Below are 6 films with (001) faces with their band gap and ionisation energy, each calculated in GPAW 26.7.0 using LDA. These calculations use structures relaxed earlier with PBEsol.

```
crystal    crystal structure    film  band gap (eV)  ionisation energy (eV)
AgCl(001)          rock salt  10.9 Å          0.816                     5.7
GeO2(001)             rutile   5.8 Å          2.255                     8.4
HfO2(001)             rutile   4.8 Å          2.452                     5.1
SnF2(001)           P4_12_12  12.4 Å          3.546                     5.7
ZrO2(001)             P2_1/c   5.2 Å          3.666                     7.4
KF(001)            rock salt   5.3 Å          5.338                     6.4
```

Knowing the band gap of a crystal here says little about its ionisation energy. At the top in band gap stands KF(001) with 5.338 eV, at the bottom AgCl(001) with 0.816 eV.